A table of point defects in crystals that contain iron: gap between filled and empty levels, maximum atomic spin moment and defect formation energy

Here are 13 point defects in crystals that contain iron, each with its gap between filled and empty levels, maximum atomic spin moment and defect formation energy as calculated using r2SCAN in VASP 6.6.1.

\begin{tabular}{lrrrrr}
\hline
crystal & crystal structure & defect & gap between filled and empty levels (eV) & max. spin moment of an atom (μB) & defect formation energy (eV) \\
\hline
CsFeS2 & Immm & O interstitial, cell of 33 atoms & 1.083 & 3.4 & -0.71 \\
KFeSe2 & C2/c & Se vacancy, cell of 31 atoms & 0.990 & 3.4 & 1.97 \\
FeBO3 & R-3c & B-on-Fe antisite, cell of 40 atoms & 1.610 & 4.1 & 0.60 \\
NbFeO4 & P2/c & H interstitial, cell of 25 atoms & 0.000 & 4.1 & -0.35 \\
Sr2FeH6 & Fm-3m & H vacancy, cell of 35 atoms & 1.288 & 0.5 & 1.61 \\
LiLa2FeO6 & R-3 & Li interstitial, cell of 41 atoms & 0.000 & 2.5 & -0.23 \\
Nb2FePtSn2 & I-42d & Nb vacancy, cell of 23 atoms & 0.000 & 2.1 & 2.47 \\
Fe3PO7 & R3m & O vacancy (3-fold site), cell of 32 atoms & 0.000 & 4.1 & 3.61 \\
NbFeSb & half-Heusler & Nb vacancy, cell of 23 atoms & 0.000 & 1.9 & 2.80 \\
FeP2 & Pnnm & P-on-Fe antisite, cell of 24 atoms & 0.000 & 0.7 & 2.49 \\
Mg2FeH6 & Fm-3m & Fe vacancy, cell of 35 atoms & 0.396 & 0.1 & 6.85 \\
SrHfFe2O6 & R3 & Sr vacancy, cell of 39 atoms & 0.879 & 4.0 & 8.01 \\
CaFeSeO & Pnma & Ca vacancy, cell of 31 atoms & 0.030 & 3.7 & 4.45 \\
\hline
\end{tabular}

In this table, the gap between filled and empty levels does not rise or fall in any consistent way with the defect formation energy. Averaged over the 3 crystals that contain niobium, the gap between filled and empty levels is 0.000 eV. For the others, it is 0.628 eV. The defects are taken to be neutral, and the energies count atoms as exchanged with the elements in their pure form.